Outward shift of the neighbours and defect formation energy in a set of point defects in crystals that contain oxygen

The table below gives the outward shift of the neighbours and defect formation energy of 10 point defects in crystals that contain oxygen, calculated with SevenNet-0+D3(BJ) in SevenNet 0.13.0.

```
crystal,crystal structure,defect,mean outward shift of neighbours (Å),defect formation energy (eV)
MgAl2SiO6,P-3m1,"Mg vacancy, cell of 39 atoms",0.17,9.000
PbTiO3,P4mm,"O vacancy (next to 2 Ti), cell of 29 atoms",0.11,5.100
YNbO4,P2_1,"Nb-on-Y antisite, cell of 24 atoms",-0.17,3.590
HfSnO4,Cmmm,"Sn vacancy, −0.75% biaxial strain in the (001) plane, cell of 23 atoms",0.29,11.141
AlGaO3,R32,"Al vacancy, cell of 39 atoms",0.16,11.932
CaCl2O4,–,"Cl vacancy, sheet, cell of 27 atoms",-0.36,1.058
SiO2,I-4m2,"O vacancy (site 1 of 3), cell of 29 atoms",-0.21,5.795
GeSn3O8,Cmmm,"O vacancy (site 2 of 3), cell of 23 atoms",-0.06,4.161
MgZnSn2O6,R3,"Zn-on-Sn antisite (site 2 of 2), cell of 40 atoms",0.03,3.927
AgNO2,Imm2,"Ag vacancy, cell of 31 atoms",-0.03,-0.126
```

At 0.29 Å, the outward shift of the neighbours of the Sn vacancy in HfSnO4 exceeds that of every other entry, and at -0.36 Å, the outward shift of the neighbours of the Cl vacancy in CaCl2O4 is below all the rest. Taken as a whole, the table suggests that a larger outward shift of the neighbours usually accompanies a higher defect formation energy. The O vacancy in SiO2 and the Zn-on-Sn antisite in MgZnSn2O6 illustrate an exception: the defect formation energy of the O vacancy in SiO2 (5.795 eV) is higher than that of the Zn-on-Sn antisite in MgZnSn2O6 (3.927 eV), but the outward shift of the neighbours of the O vacancy in SiO2 (-0.21 Å) is smaller than that of the Zn-on-Sn antisite in MgZnSn2O6 (0.03 Å). The defects are neutral, and their energies are for atoms exchanged with the pure elements.